## Formation energy, Grüneisen parameter and lattice parameter c of crystals of space group P-42m

Ran 10 crystals of space group P-42m in VASP 6.6.1 with PBEsol. The table lists the resulting formation energy, Grüneisen parameter and lattice parameter c.

```
crystal,formation energy (eV/atom),Grüneisen parameter at 300 K,c (Å)
AlGaIn2Sb4,-0.0810,0.50,6.34
Ag2HgI4,-0.4199,0.74,6.28
In4SbAs2P,-0.1407,0.53,6.13
AlGaIn2As4,-0.2668,0.56,5.89
AlGa2InAs4,-0.2989,0.62,5.79
Al4SbAs2P,-0.3488,0.45,5.75
Ga4SbAs2P,-0.2495,0.69,5.71
AlGa2InP4,-0.3788,0.57,5.57
AlGaIn2N4,-0.4889,0.77,4.75
Al2GaInN4,-0.8618,0.78,4.55
```

Grüneisen parameter runs from 0.45 for Al4SbAs2P up to 0.78 for Al2GaInN4. Formation energy and Grüneisen parameter tend to move in opposite directions here. There are exceptions.

Ga4SbAs2P and Al4SbAs2P go against this. Formation energy: −0.2495 eV/atom for Ga4SbAs2P, −0.3488 eV/atom for Al4SbAs2P. Grüneisen parameter: 0.69 for Ga4SbAs2P, 0.45 for Al4SbAs2P. So Ga4SbAs2P has the higher formation energy but the larger Grüneisen parameter. Al4SbAs2P 0.45, Ga4SbAs2P 0.69, In4SbAs2P 0.53. Going down the group, Grüneisen parameter changes direction along the way. Average Grüneisen parameter: 0.54 over the 4 crystals that contain antimony, 0.67 over all others.